# Values of maximum atomic spin moment, mean nearest-neighbour distance and work function for films with (10-10) faces

For 14 films with (10-10) faces, the table gives the maximum atomic spin moment, mean nearest-neighbour distance and work function, all calculated in GPAW at the PBEsol level.

| crystal | crystal structure | film | max. spin moment of an atom (μB) | mean nearest-neighbour distance (Å) | work function (eV) |
|---|---|---|---|---|---|
| CoPdSn2(10-10) | P-3m1 | 3.4 Å | 0.98 | 2.5156 | 4.41 |
| Fe3TeSe2(10-10) | – | 10 Å, Te at the surface | 1.93 | 2.4733 | 4.61 |
| Fe2Si(10-10) | P-3m1 | 13.5 Å | 2.50 | 2.3483 | 4.70 |
| TaV3C2(10-10) | – | 10 Å, Ta at the surface | 0.05 | 2.0099 | 3.83 |
| VPtSi(10-10) | P6_3/mmc | 3.6 Å | 0.00 | 2.4612 | 4.94 |
| CrPtBiSb(10-10) | – | 7 Å, Bi at the surface | 2.96 | 2.6989 | 4.35 |
| Mn3Sb2As(10-10) | – | 10 Å, As at the surface | 3.07 | 2.5977 | 4.66 |
| Co2Cu(10-10) | P-3m1 | 10.7 Å | 1.80 | 2.3920 | 4.62 |
| FePd(10-10) | NiAs type | 6.9 Å | 2.96 | 2.5587 | 4.94 |
| Mn3CrTe4(10-10) | P-3m1 | 10.7 Å | 3.68 | 2.7327 | 4.57 |
| CrTe(10-10) | NiAs type | 3.5 Å | 3.40 | 2.7482 | 4.52 |
| AlCo(10-10) | R-3m | 4.6 Å | 1.34 | 2.3613 | 4.37 |
| CoPd(10-10) | NiAs type | 4.6 Å | 1.96 | 2.4510 | 5.13 |
| FeCo(10-10) | R-3m | 4.3 Å | 2.78 | 2.3539 | 4.69 |

Among these, Mn3CrTe4(10-10) has the largest maximum atomic spin moment (3.68 μB) and VPtSi(10-10) has the smallest maximum atomic spin moment (0.00 μB). On the whole, a larger mean nearest-neighbour distance goes along with a larger maximum atomic spin moment in this table. CoPdSn2(10-10) doesn't follow this tendency: its mean nearest-neighbour distance is larger than that of FeCo(10-10) (2.5156 Å against 2.3539 Å), yet its maximum atomic spin moment is smaller (0.98 μB against 2.78 μB). The 3 crystals that contain chromium have a mean maximum atomic spin moment of 3.35 μB, the others one of 1.76 μB.